I calculated the electron affinity, ionisation energy and band gap for 7 films that contain oxygen with LDA, using GPAW, and put the results in the table below. For the geometries, I used structures that had already been relaxed with r2SCAN, a different method.

```
crystal,crystal structure,film,electron affinity (eV),ionisation energy (eV),band gap (eV)
SiO2(0001),P3_221,12.7 Å,4.42,8.372,3.9
ZrSO(100),P4/nmm,7.2 Å,4.41,6.190,1.8
CsClO4(001),F-43m,4.0 Å,1.56,7.099,5.5
TiO2(001),Pbcn,4.9 Å,4.85,7.237,2.4
Al4GeO8(001),C2/m,22.8 Å,4.74,6.884,2.1
HfO2(001),P4_2/mnm,9.6 Å,2.42,6.293,3.9
PbO2(010),Pbcn,5.9 Å,6.97,7.374,0.4
```

At the top end for band gap is CsClO4(001) with 5.5 eV. At the bottom is PbO2(010) with 0.4 eV. There is a general tendency for the electron affinity to be smaller where the band gap is larger, with some exceptions. TiO2(001) doesn't fit that tendency. Its band gap is larger than that of ZrSO(100) (2.4 eV against 1.8 eV), yet its electron affinity is larger (4.85 eV against 4.41 eV).